For 11 crystals of space group R-3, the minimum optical phonon frequency, minimum direct gap and effective electron mass were calculated with r2SCAN, using the unnamed code. The values are given in the table below.

```
crystal,min. optical phonon at Γ (cm⁻¹),minimum direct gap (eV),electron mass (mₑ)
CaTiO3,190.1,4.16,2.82
ScAlO3,237.4,5.12,2.71
MgTiSe3,66.1,0.91,1.10
NbGaCl6,13.9,1.49,0.80
Ca2ScBiO6,73.0,3.04,0.77
Sr2ScBiO6,-34.0,2.71,0.63
TaNbH2O6,-1529.8,3.09,0.57
Lu2CdSiO6,109.8,4.34,0.40
LiBiO3,90.8,1.95,0.39
Al3InO6,131.9,4.70,0.39
In2CdSiO6,101.3,2.03,0.24
```

No clear relation between the minimum optical phonon frequency and the effective electron mass is seen in this table. In this set, the effective electron mass is largest for CaTiO3 and smallest for In2CdSiO6, with values of 2.82 mₑ and 0.24 mₑ.

In the table of phonon frequencies, imaginary frequencies are listed as negative numbers. Where they are present, the structure is taken to be unstable in the given form.